### Calculated ionisation energy, minimum direct gap and electron affinity for films that contain gallium

Listed are 10 films that contain gallium with their ionisation energy, minimum direct gap and electron affinity, all calculated with r2SCAN as implemented in GPAW. The crystal structures were relaxed beforehand with PBEsol.

```
crystal           crystal structure                     film  ionisation energy (eV)  minimum direct gap (eV)  electron affinity (eV)
Al2GaAsP2(11-20)               P3m1                    7.8 Å                   5.764                     1.76                     4.2
NaLiGa2Te4(100)                 I-4                   10.1 Å                   5.455                     1.82                     3.6
GaAs(11-20)                wurtzite                    4.0 Å                   5.756                     2.05                     3.7
Al2Ga3AsP4(010)                  Cm                    7.8 Å                   5.718                     1.82                     4.2
Ga5SbAs4(010)                  Imm2                   10.2 Å                   4.831                     0.98                     4.2
Y3GaO6(0001)                      –  10 Å, Ga at the surface                   6.681                     4.55                     2.2
GaP(110)                zinc blende                    9.6 Å                   5.596                     1.93                     4.4
Al2GaAs2P(11-20)               P3m1                    4.0 Å                   5.866                     2.39                     3.7
GaInAsP(11-20)                 P3m1                    6.1 Å                   5.514                     1.44                     4.5
Ga2AsP(11-20)                   R3m                    7.8 Å                   5.427                     1.96                     4.0
```

Crystals with a larger minimum direct gap mostly have a smaller electron affinity, though not without exception. The tendency does not hold for Ga2AsP(11-20) and NaLiGa2Te4(100). With a larger minimum direct gap (1.96 eV against 1.82 eV), Ga2AsP(11-20) still has a larger electron affinity (4.0 eV against 3.6 eV). Another counterexample comes from GaP(110), whose minimum direct gap (1.93 eV) is larger than that of Al2GaAsP2(11-20) (1.76 eV). Its electron affinity, however, is larger, at 4.4 eV versus 4.2 eV for Al2GaAsP2(11-20). Averaged over the 7 crystals that contain arsenic, the minimum direct gap is 1.77 eV, compared with 2.77 eV for the rest.